**Minimum direct gaps across a set of crystals of three elements**

For 14 crystals of three elements, the table gives the minimum direct gaps obtained from WC calculations in Quantum ESPRESSO. Before these calculations, all structures were relaxed with PBE. Mean atomic masses in the table follow directly from the formulas and are not results of the calculations.

```
crystal,structure,minimum direct gap (eV),mean atomic mass (u)
Cd3Te2Se,P6_3mc,0.16,111.9
Cd5TeSe4,I-4m2,0.21,100.6
GaIn3P4,P-43m,0.47,67.3
Al2InAs3,P3m1,0.55,65.6
ZrHfS4,P-4m2,0.80,66.3
MgZn3O4,Pm,1.16,35.6
MoTe3O12,R-3,1.74,41.9
SrTiO3,I4/mcm,1.92,36.7
YNbO4,P-4m2,2.05,41.0
Na2ZnS2,P2_1/c,2.16,35.1
CaTa2O6,P4_2/mnm,2.58,55.3
MgTi2O5,Cmc2_1,2.81,25.0
Hf2GeO6,C222,4.57,58.4
Li8ZrO6,R-3,5.09,16.2
```

In general, a higher mean atomic mass goes with a smaller minimum direct gap in this table. Compare Hf2GeO6 and MgZn3O4. Although the mean atomic mass of Hf2GeO6 is higher (58.4 u against 35.6 u), its minimum direct gap (4.57 eV) is larger than the 1.16 eV of MgZn3O4. Also at odds with the tendency are CaTa2O6 and SrTiO3. With 55.3 u against 36.7 u, CaTa2O6 has the higher mean atomic mass, while its minimum direct gap is larger (2.58 eV compared with 1.92 eV for SrTiO3). On average, the minimum direct gap is 2.74 eV for the 8 crystals that contain oxygen and 0.73 eV for the rest.